Effective hole mass and band gap in crystals of space group Cm

I calculated the effective hole mass and band gap of 6 crystals of space group Cm with optB88-vdW, using CP2K, and the table lists the results. Before these calculations I relaxed the crystal structures with a different method, r2SCAN+rVV10.

| crystal | hole mass (mₑ) | band gap (eV) |
|---|---|---|
| W2Mo2Te5Se2S | 1.3 | 0.70 |
| W2Te3Se | 1.2 | 0.84 |
| W4Te5Se3 | 1.2 | 0.89 |
| WMo3Te5S3 | 2.0 | 0.47 |
| W4TeSe7 | 0.9 | 0.96 |
| WMoTeSe3 | 1.1 | 0.83 |

I find the largest band gap for W4TeSe7 and the smallest for WMo3Te5S3, at 0.96 eV and 0.47 eV respectively. On the whole, the effective hole mass is smaller where the band gap is larger. The effective hole mass of W4Te5Se3 is larger than that of WMoTeSe3 (1.2 mₑ against 1.1 mₑ), even though W4Te5Se3 has the larger band gap (0.89 eV against 0.83 eV). A mean band gap of 0.67 eV for the 3 crystals that contain molybdenum stands against a mean of 0.90 eV for all others. These calculations say nothing about whether each crystal can be made. Some of them exist only on paper.